**Films with (110) faces: calculated band gap, ionisation energy and electron affinity**

This memo covers 9 films with (110) faces. For each one the table gives the band gap, ionisation energy and electron affinity, calculated with optB88-vdW in CP2K. Before these calculations, all structures had been relaxed with PBE.

```
crystal        crystal structure             film  band gap (eV)  ionisation energy (eV)  electron affinity (eV)
BaSrO2(110)               P4/mmm           13.6 Å            1.9                    3.37                   1.453
K3GaP2(110)                 C2/c            7.3 Å            1.0                    3.58                   2.590
NaS2(110)                  I-42d            3.4 Å            2.2                    5.14                   2.923
Li3Sb(110)                 Fm-3m            4.6 Å            0.6                    3.66                   3.072
SiC(110)             zinc blende  9.3 Å, H-capped            2.3                    5.35                   3.073
ScN(110)               rock salt            9.6 Å            0.5                    3.74                   3.196
GeSn(110)            zinc blende  4.4 Å, H-capped            1.4                    5.14                   3.704
GaAs(110)            zinc blende           22.4 Å            0.4                    5.01                   4.588
In2Ge2O7(110)               C2/m           10.6 Å            1.5                    7.73                   6.276
```

The electron affinity ranges from 1.453 eV for BaSrO2(110) to 6.276 eV for In2Ge2O7(110). Crystals with a higher ionisation energy tend to have a larger electron affinity as well, though not in every case. One exception is SiC(110): its ionisation energy is higher than that of GaAs(110) (5.35 eV against 5.01 eV), yet its electron affinity is smaller (3.073 eV against 4.588 eV).